For 8 crystals with the rock-salt structure that contain oxygen, we calculated the density, band gap and volume per atom with HSE06, using the unnamed code. The results are given below. The mean atomic mass is not a calculated result but follows directly from the chemical formula.

```
crystal  density (g/cm³)  band gap (eV)  volume per atom (Å³)  mean atomic mass (u)
BeO                3.544          10.39                 5.859                    13
CaO                3.372           5.31                13.808                    28
SrO                5.029           4.79                17.107                    52
CdO                8.185           0.90                13.026                    64
PbO               10.530           0.17                17.599                   112
HgO               12.637           0.00                14.230                   108
TaO               14.897           0.00                10.976                    98
ZrO                7.583           0.00                11.739                    54
```

The density mostly decreases as the band gap increases. PbO departs from this trend. Its band gap is larger than that of ZrO (0.17 eV against 0.00 eV), yet its density is higher (10.530 g/cm³ against 7.583 g/cm³).